Calculated transverse speed of sound, longitudinal speed of sound and mean nearest-neighbour distance for crystals of space group P-3m1

The table below lists the transverse speed of sound, longitudinal speed of sound and mean nearest-neighbour distance of 15 crystals of space group P-3m1, all calculated with PET-OMat-S in UPET 0.3.1.

| crystal | transverse speed of sound (km/s) | longitudinal speed of sound (km/s) | mean nearest-neighbour distance (Å) |
|---|---|---|---|
| NiCuTe2 | 1.7 | 3.8 | 2.678 |
| CdAuSn2 | 1.1 | 2.5 | 2.871 |
| Ti3MoGe2 | 2.8 | 5.7 | 2.621 |
| MnCrP2 | 3.9 | 6.9 | 2.316 |
| VCrBi2 | 1.8 | 3.5 | 2.855 |
| VMnAs2 | 2.9 | 5.2 | 2.500 |
| TiMoSe2 | 3.0 | 5.5 | 2.585 |
| FeCoNi2 | 3.1 | 5.7 | 2.490 |
| ZrPdTe4 | 1.4 | 2.7 | 2.814 |
| Zr2HfCN2 | 4.1 | 6.9 | 2.274 |
| Nb4BP2N | 3.9 | 7.0 | 2.339 |
| AlSb2P3 | 2.9 | 5.3 | 2.694 |
| BaSi2 | 2.7 | 4.6 | 2.741 |
| LuY2Cd3 | 1.9 | 3.5 | 3.203 |
| Zr2VCN2 | 4.6 | 7.9 | 2.228 |

At one end of the range sits Zr2VCN2, whose transverse speed of sound is 4.6 km/s, and at the other end sits CdAuSn2, with 1.1 km/s. On the whole, crystals with a higher longitudinal speed of sound also tend to have a higher transverse speed of sound, although the trend is not without exceptions. NiCuTe2 and LuY2Cd3 go against this tendency: with a longitudinal speed of sound of 3.8 km/s, NiCuTe2 exceeds LuY2Cd3 (3.5 km/s) in this respect, yet its transverse speed of sound, 1.7 km/s, is lower than that of LuY2Cd3, 1.9 km/s. The 3 crystals that contain nitrogen have a mean transverse speed of sound of 4.2 km/s, compared with 2.4 km/s for the others.